## Calculated band gap and maximum zone-centre phonon frequency without LO shift for a set of crystals of space group R-3m

The table lists 11 crystals of space group R-3m. For each, the band gap and maximum zone-centre phonon frequency without LO shift come from PBEsol calculations run in GPAW.

```
crystal  band gap (eV)  max. phonon at Γ, no LO shift (cm⁻¹)
BaSrF4            6.62                                   302
NaScO2            4.03                                   530
KNaI2             3.71                                   151
ZrCdN2            1.68                                   586
B                 1.32                                  1185
Cs4HgP2           0.79                                   320
Al4CuRu           0.00                                   315
Al2BiP            0.00                                   293
Cu5Pt3            0.00                                   255
ScNbC2            0.00                                   699
PbBi              0.00                                    74
```

Across these crystals, the maximum zone-centre phonon frequency without LO shift says little about the band gap.